**A table of maximum atomic spin moment and distance to the site's neighbours for point defects in crystals that contain fluorine**

Here we look at 9 point defects in crystals that contain fluorine. Their maximum atomic spin moment and distance to the site's neighbours, as listed below, are results of calculations with PBE, performed in VASP.

| crystal | crystal structure | defect | max. spin moment of an atom (μB) | mean distance to neighbours (Å) |
|---|---|---|---|---|
| ScF3 | ReO3 type | Mn-doped, cell of 32 atoms | 3.69 | 1.97 |
| Rb2KCrF6 | Fm-3m | In-doped, cell of 40 atoms | 2.81 | 2.09 |
| CaCuF4 | I4/mcm | S-doped, cell of 24 atoms | 0.70 | 2.14 |
| CrF3 | R-3c | S-doped, cell of 32 atoms | 2.83 | 2.16 |
| Na3Ag2F5 | Immm | 10% O | 0.27 | 2.33 |
| MgZnF4 | P-42_1m | Sb-doped, cell of 24 atoms | 0.34 | 2.34 |
| Cs2NaYF6 | Fm-3m | 8.33% S | 0.51 | 2.74 |
| Ca3PbF8 | Pm-3m | S-doped, cell of 24 atoms | 0.33 | 2.85 |
| CaClF | Pmmn | 12.5% Se, +1.2% biaxial strain in the (100) plane | 0.49 | 3.22 |

In most cases, a crystal whose distance to the site's neighbours is larger has a maximum atomic spin moment that is smaller. Not every crystal fits this picture. For CaClF with 12.5% Se the distance to the site's neighbours is 3.22 Å, which is larger than the 2.33 Å of Na3Ag2F5 with 10% O, but for Na3Ag2F5 with 10% O the maximum atomic spin moment is 0.27 μB, and that of CaClF with 12.5% Se, 0.49 μB, is larger. A similar distance to the site's neighbours does not imply a similar maximum atomic spin moment, as S-doped CaCuF4 (2.14 Å, 0.70 μB) and S-doped CrF3 (2.16 Å, 2.83 μB) show.